The density of states near the Fermi level, mean nearest-neighbour distance and Fermi velocity in this table belong to 8 crystals with the zinc-blende structure and result from calculations with PBE in GPAW 26.7.0.

| crystal | DOS within 0.2 eV of the Fermi level (states/eV per atom) | mean nearest-neighbour distance (Å) | mean Fermi velocity (×10⁵ m/s) |
|---|---|---|---|
| PdSi | 0.451 | 2.36 | 9.53 |
| PdGe | 0.485 | 2.44 | 8.84 |
| SnPb | 0.214 | 2.96 | 7.68 |
| GaSi | 0.618 | 2.47 | 7.26 |
| TaC | 0.368 | 2.09 | 6.79 |
| InSi | 0.706 | 2.64 | 6.68 |
| CuTe | 0.782 | 2.55 | 5.95 |
| CuO | 1.226 | 1.97 | 2.68 |

If you sort by mean nearest-neighbour distance, the densities of states near the Fermi level come out with no clear pattern. The mean nearest-neighbour distance is largest for SnPb, at 2.96 Å, and smallest for CuO, at 1.97 Å.